### Table of net spin moment per atom and formation energy for crystals of space group F-43m

Using Quantum ESPRESSO and PBE, the net spin moment per atom and formation energy were calculated for 14 crystals of space group F-43m, as listed in the table below.

```
crystal      net moment per atom (μB)  formation energy (eV/atom)
Li5V4O8                          0.53                       -2.06
CdFe4GeO8                        1.29                       -1.19
BaSrCrBiO6                       0.10                       -2.00
FeCoNi2                          1.42                        0.03
Fe2CoO4                          1.22                       -1.08
CoNiRh4S8                        0.07                       -0.46
Mn4AlCuSe8                       1.13                       -0.50
BaSrCrBiS6                       0.19                       -0.86
TiTaNi4                          0.13                       -0.30
Ti4AlCuSe8                       0.17                       -0.98
BaSrHfRuO6                       0.20                       -2.56
MgMnRh4O8                        0.36                       -1.08
LiTiPbH6                         0.06                        0.11
BaSrCrBiSe6                      0.25                       -0.76
```

Knowing the formation energy of a crystal in this table tells you little about its net spin moment per atom. In the series BaSrCrBiO6 0.10 μB, BaSrCrBiS6 0.19 μB, BaSrCrBiSe6 0.25 μB, only one element changes, moving down its group, and the net spin moment per atom goes up at every step.